# Results for films that contain tantalum: calculated work function and density of states near the Fermi level

For each of 14 films that contain tantalum, the work function and density of states near the Fermi level given in the table were obtained from PBE calculations carried out with GPAW. The crystal structures used in these calculations had previously been relaxed with PBEsol.

```
crystal          crystal structure                     film  work function (eV)  DOS within 0.2 eV of the Fermi level (states/eV per atom)
TaNbP2(11-20)                P-6m2                    9.9 Å               4.028                                                      0.494
TaNbW2(010)                      –   9 Å, Nb at the surface               4.627                                                      0.768
TaNbN2(11-20)                P-6m2                    4.4 Å               4.072                                                      0.736
TaW(100)                      Cmmm                    8.0 Å               3.959                                                      1.042
Ta2Si(100)                  I4/mcm                    9.2 Å               3.783                                                      0.869
TaC(10-10)                  P6_3mc                   14.7 Å               4.731                                                      0.357
TaSiGe(0001)                P3_212                   13.3 Å               4.265                                                      0.625
TiTaW2(010)                      –   9 Å, Ti at the surface               4.573                                                      1.280
TiTaC(11-20)                  P3m1                   10.7 Å               3.410                                                      0.808
TaPtSi2(100)                Pmn2_1                    5.2 Å               4.701                                                      0.529
TaInS2(11-20)                P-6m2                    6.6 Å               4.231                                                      0.325
ScTaC2(11-20)                 R-3m                    9.5 Å               3.621                                                      0.278
TiTaNi2Si4(100)                  –   8 Å, Ta at the surface               4.428                                                      0.504
TaNb2(001)                       –  10 Å, Ta at the surface               3.721                                                      0.885
```

No consistent tendency in the density of states near the Fermi level can be read from the work function for this set of crystals. With a density of states near the Fermi level of 1.280 states/eV per atom, TiTaW2(010) stands at the top of the set. ScTaC2(11-20) stands at the bottom, with 0.278 states/eV per atom. Crystals that contain tungsten, 3 in number, show a mean density of states near the Fermi level of 1.030 states/eV per atom, while the others show 0.583 states/eV per atom.